# Calculated maximum shift of a host atom and outward shift of the neighbours for point defects in crystals that contain iron

Below are the maximum shift of a host atom and outward shift of the neighbours for 18 point defects in crystals that contain iron, calculated with PET-OMat-S as implemented in UPET.

| crystal | crystal structure | defect | max. shift of a host atom (Å) | mean outward shift of neighbours (Å) |
|---|---|---|---|---|
| FeRuS4 | P2/m | Ru vacancy, +1.5% biaxial strain in the (010) plane, cell of 23 atoms | 0.07 | 0.01 |
| SrFe2As2 | I4/mmm | Sr vacancy, cell of 24 atoms | 0.08 | -0.01 |
| CaFe2AsP | I4mm | P vacancy, cell of 24 atoms | 0.16 | -0.15 |
| Al3FeCo2Ni2 | I4mm | Co-on-Al antisite (site 1 of 3), cell of 32 atoms | 0.06 | -0.01 |
| FeNiPt2 | P4/mmm | Pt-on-Fe antisite, cell of 32 atoms | 0.06 | 0.05 |
| FeCoB | Fmmm | Co-on-Fe antisite, cell of 36 atoms | 0.02 | 0.00 |
| Fe3Ni | Fm-3m | Ni vacancy, cell of 31 atoms | 0.11 | -0.11 |
| ScFeBi2O6 | R3 | Fe-on-Bi antisite (site 1 of 2), cell of 30 atoms | 0.38 | -0.22 |
| FeNi | R-3m | Fe-on-Ni antisite, cell of 32 atoms | 0.02 | 0.01 |
| FeSb3 | Im-3 | Fe-on-Sb antisite, cell of 32 atoms | 0.29 | -0.09 |
| Fe | bcc | Fe vacancy, cell of 31 atoms | 0.07 | -0.07 |
| LaFe4P12 | Im-3 | Fe vacancy, cell of 33 atoms | 0.06 | 0.05 |
| FeCo2WSb2 | Pmma | Co vacancy (next to 2 Fe, 5 Sb and 4 W), cell of 23 atoms | 0.20 | -0.03 |
| FePd3 | Cu3Au type | Fe-on-Pd antisite, cell of 32 atoms | 0.05 | -0.04 |
| HfFeGe | P-62m | Ge vacancy (next to 6 Fe and 3 Hf), cell of 26 atoms | 0.43 | -0.13 |
| FeCoNi6 | P4/mmm | Co-on-Ni antisite (next to 4 Fe and 8 Ni), cell of 32 atoms | 0.01 | 0.00 |
| Mn2FeIr | Heusler | Ir-on-Mn antisite, cell of 32 atoms | 0.09 | 0.06 |
| Fe4CoNi2Pd | Amm2 | Fe-on-Pd antisite, cell of 32 atoms | 0.13 | -0.04 |

On the whole, a larger maximum shift of a host atom goes along with a smaller outward shift of the neighbours in this set. This does not hold for the Ir-on-Mn antisite in Mn2FeIr and the Fe-on-Pd antisite in FePd3: the maximum shift of a host atom of the Ir-on-Mn antisite in Mn2FeIr is larger (0.09 Å compared with 0.05 Å), but its outward shift of the neighbours is larger, 0.06 Å against -0.04 Å. The Pt-on-Fe antisite in FeNiPt2 and the Co-on-Ni antisite in FeCoNi6 also go against the trend: the Pt-on-Fe antisite in FeNiPt2 has the larger maximum shift of a host atom (0.06 Å against 0.01 Å), yet its outward shift of the neighbours is larger, at 0.05 Å compared with 0.00 Å for the Co-on-Ni antisite in FeCoNi6. The Ge vacancy in HfFeGe has the largest maximum shift of a host atom in the table at 0.43 Å, while the Co-on-Ni antisite in FeCoNi6 has the smallest at 0.01 Å.